Birefringence and refractive index of crystals that contain germanium

Listed are 13 crystals that contain germanium and their birefringence and refractive index. The calculations used r2SCAN+D3(BJ) and were carried out in the unnamed plane-wave code. Whether all of these crystals can be made is not answered by such calculations. Some exist only on paper.

| crystal | structure | birefringence, extraordinary less ordinary index | long-wavelength refractive index |
|---|---|---|---|
| HfGe2N4 | I-42d | −0.071 | 2.56 |
| Mg2SiGeN4 | I-4 | 0.073 | 2.10 |
| GeN2 | Pa-3 | 0.000 | 2.57 |
| Sr2SiGeN4 | I-4 | −0.092 | 2.23 |
| Th2SiGeO8 | I-4m2 | 0.064 | 1.90 |
| Ca2SiGeN4 | I-4 | −0.061 | 2.22 |
| HfGeO4 | P6_3mc | 0.002 | 1.49 |
| Hf2SiGeO8 | I-4m2 | 0.076 | 1.96 |
| Cd2SiGeN4 | I-4 | −0.048 | 2.38 |
| ThGeO4 | I4_1/amd | 0.075 | 1.93 |
| Ba2SiGeN4 | I-4 | −0.102 | 2.38 |
| Ba2GeO4 | I4/mmm | −0.024 | 2.04 |
| Zr2SiGeO8 | I-4m2 | 0.067 | 2.00 |

The refractive index mostly runs against the birefringence. A higher birefringence usually comes with a lower refractive index. GeN2 and Sr2SiGeN4 go against this. Although GeN2 has the higher birefringence of the two (0.000 and -0.092), its refractive index of 2.57 is higher than the 2.23 of Sr2SiGeN4. Splitting the table helps here. The 6 crystals that contain oxygen have a mean birefringence of 0.043, the others one of -0.043.